### Crystals of space group P1: calculated maximum atomic spin moment and formation energy

This table contains 20 crystals of space group P1. Their maximum atomic spin moment and formation energy were computed in VASP 6.6.1 with PBE+U.

| crystal | max. spin moment of an atom (μB) | formation energy (eV/atom) |
|---|---|---|
| V4Pb4O13 | 1.00 | -2.092 |
| Ba5LiV4O15 | 1.01 | -2.865 |
| BaCa2V6O15 | 1.01 | -2.737 |
| Sr3Ti4V2O15 | 1.13 | -3.269 |
| NaLuNi6O8 | 1.67 | -1.407 |
| BaCr2Ni2O8 | 1.78 | -1.904 |
| Ba2NiSn2O7 | 1.80 | -2.249 |
| NaNiAg2F6 | 1.84 | -1.963 |
| NaV8O13 | 1.87 | -2.450 |
| Li2VMo2O8 | 1.89 | -2.243 |
| Cr2CdNiO6 | 2.28 | -1.712 |
| CsKCoF4 | 2.77 | -2.730 |
| Cr2Tl2As2O7 | 2.99 | -1.597 |
| V4Cr3AgO12 | 3.04 | -2.148 |
| Ca5V3Fe2O14 | 3.75 | -2.738 |
| CsBe3FeF9 | 3.80 | -3.327 |
| Li4Fe3O6 | 4.23 | -1.861 |
| VFe3Ag4O8 | 4.30 | -1.366 |
| KV4Mn3O12 | 4.51 | -2.297 |
| Mn3GeSn3O8 | 4.57 | -1.663 |

Of all entries, VFe3Ag4O8 has the highest formation energy, at -1.366 eV/atom, while CsBe3FeF9 has the lowest, at -3.327 eV/atom. The values show no evident connection between the formation energy and the maximum atomic spin moment. The 3 crystals that contain fluorine have a mean formation energy of -2.673 eV/atom. For the others, the mean is -2.153 eV/atom. It is not shown by calculations of this kind whether all of these crystals can be made, and some of them exist only on paper.